The table covers 7 crystals that contain gallium. Their mean nearest-neighbour distance and minimum optical phonon frequency were not measured but calculated, using PET-OMat-S+D3(BJ) as implemented in UPET. The column of mean atomic mass was derived from the chemical formula alone and was not calculated.

| crystal | structure | mean atomic mass (u) | mean nearest-neighbour distance (Å) | min. optical phonon at Γ (cm⁻¹) |
|---|---|---|---|---|
| GaSe | C2/m | 74.3 | 2.4751 | 93.5 |
| GaInAsP | P3m1 | 72.6 | 2.4367 | 46.9 |
| Ga4In2Sb3As3 | P3m1 | 91.5 | 2.5490 | 25.9 |
| GaCuI4 | C2/m | 106.8 | 2.7464 | 34.1 |
| Ga4B2Sb3As3 | P3m1 | 74.2 | 2.3866 | 25.0 |
| Ga2TeS2 | I4_1md | 66.2 | 2.3540 | 53.6 |
| GaS | P6_3/mmc | 50.9 | 2.3444 | 26.0 |

In this set, the mean atomic mass did not follow the minimum optical phonon frequency in any clear way. The minimum optical phonon frequency was about the same for Ga4In2Sb3As3 (25.9 cm⁻¹) and GaS (26.0 cm⁻¹), while the mean atomic mass was not: 91.5 u for Ga4In2Sb3As3, 50.9 u for GaS.